Using CP2K at the LDA level, I obtained the band gaps for 9 crystals that contain tin, as tabulated below. For the crystal structures, I relied on a prior relaxation performed with rev-vdW-DF2. Unlike the other columns, the mean atomic mass requires no calculation and is derived from the formula alone.

```
crystal,structure,mean atomic mass (u),band gap (eV)
SnC11,P-6m2,20.90,0.000
ZnSnO2,P4mm,54.02,1.448
ZnSn2O3,P4/nmm,58.47,0.000
CdSn3O4,C2/m,66.57,0.505
SnO,Cmce,67.35,1.220
ZnHgSn2O4,P4mm,70.92,0.000
GeSn5C4,R3m,71.42,0.000
Sn4SeS3,Pm,81.25,0.625
Mg2CdSn5Se8,Pm,86.65,0.648
```

Although the mean atomic mass of CdSn3O4 (66.57 u) is close to that of SnO (67.35 u), their band gaps differ markedly, at 0.505 eV and 1.220 eV. I find no clear relation between the mean atomic mass and the band gap in this set.